The table lists change in volume per atom and distance to the site's neighbours for 8 point defects in crystals that contain lanthanum, all computed with PET-MAD-S 1.6 in UPET.

```
crystal,crystal structure,defect,change in volume (%),mean distance to neighbours (Å)
LaRu2P2,I4/mmm,10% Ag,0.89,2.485
LaIrP,I4_1md,"Se-doped, cell of 30 atoms",0.85,2.576
LaSi,Pnma,"As-doped, cell of 32 atoms",0.45,2.861
La,hcp,"2.78% Y, +0.8% biaxial strain in the (0001) plane",0.43,3.629
La2SeS,P4/mmm,"Cl-doped, cell of 32 atoms",0.36,3.128
LaHg,P4/mmm,"12.5% Cd, +3% biaxial strain in the (001) plane",0.15,3.612
LaIn3,Cu3Au type,"Y-doped, cell of 32 atoms",-0.93,3.304
LiLaSb2,P4/nmm,"Y-doped, cell of 32 atoms",-1.02,3.424
```

The distance to the site's neighbours ranges from 2.485 Å for LaRu2P2 with 10% Ag to 3.629 Å for La with 2.78% Y. Crystals with a larger distance to the site's neighbours mostly have a smaller change in volume per atom. One exception is La with 2.78% Y. Its distance to the site's neighbours is larger than that of Y-doped LaIn3 (3.629 Å vs 3.304 Å), but its change in volume per atom is larger (0.43 % vs −0.93 %).